## Calculated energy above the bulk, layer spacing and band gap of sheets that contain fluorine

The table below lists the energy above the bulk, layer spacing and band gap of 7 sheets that contain fluorine. All values were calculated with PBE+D3(BJ) in the unnamed plane-wave code.

```
crystal       form  energy above the bulk (J/m²)  layer spacing (Å)  band gap (eV)
CuHClF    3 layers                           0.9             5.6839            0.0
KYI2F2    3 layers                           0.8            10.8121            0.0
CaBiS2F   2 layers                           0.7            13.7477            0.5
BiSbN2F2  2 layers                           0.5             5.8962            1.8
SrIF      2 layers                           0.3             8.9100            4.5
BaSnF4    2 layers                           0.3            10.8347            3.4
Sc2Br3F3  2 layers                           0.2             5.6429            2.3
```

Crystals with a larger band gap mostly have a lower energy above the bulk. The trend is not followed by SrIF and Sc2Br3F3. The band gap of SrIF is larger (4.5 eV, against 2.3 eV for Sc2Br3F3), while the energy above the bulk of SrIF, at 0.3 J/m², is higher than the 0.2 J/m² of Sc2Br3F3.